# A table of crystals that contain palladium and their mean nearest-neighbour distance and density of states near the Fermi level

We calculated the mean nearest-neighbour distance and density of states near the Fermi level for 7 crystals that contain palladium with MS-B86bl in VASP 6.6.1, and the results are listed below.

```
crystal            mean nearest-neighbour distance (Å)  DOS within 0.2 eV of the Fermi level (states/eV per atom)
Ti2Pd (P4/nmm)                                  2.6843                                                       1.29
TiPd7 (Fm-3m)                                   2.7529                                                       1.10
CuPd (CsCl type)                                2.5753                                                       1.02
Nb2Pd (P4/nmm)                                  2.7422                                                       0.81
Ti2PdSi2 (P4/mbm)                               2.4572                                                       0.50
Al2Pd (P-62m)                                   2.6113                                                       0.33
CoNi2PdSi4 (Pm)                                 2.2895                                                       0.25
```

The largest mean nearest-neighbour distance belongs to TiPd7 (2.7529 Å), and the smallest to CoNi2PdSi4 (2.2895 Å). As a general tendency, the mean nearest-neighbour distance is larger where the density of states near the Fermi level is higher. The trend is not followed by Ti2Pd and TiPd7. The density of states near the Fermi level of Ti2Pd is higher (1.29 states/eV per atom, against 1.10 states/eV per atom for TiPd7), while the mean nearest-neighbour distance of Ti2Pd, at 2.6843 Å, is smaller than the 2.7529 Å of TiPd7.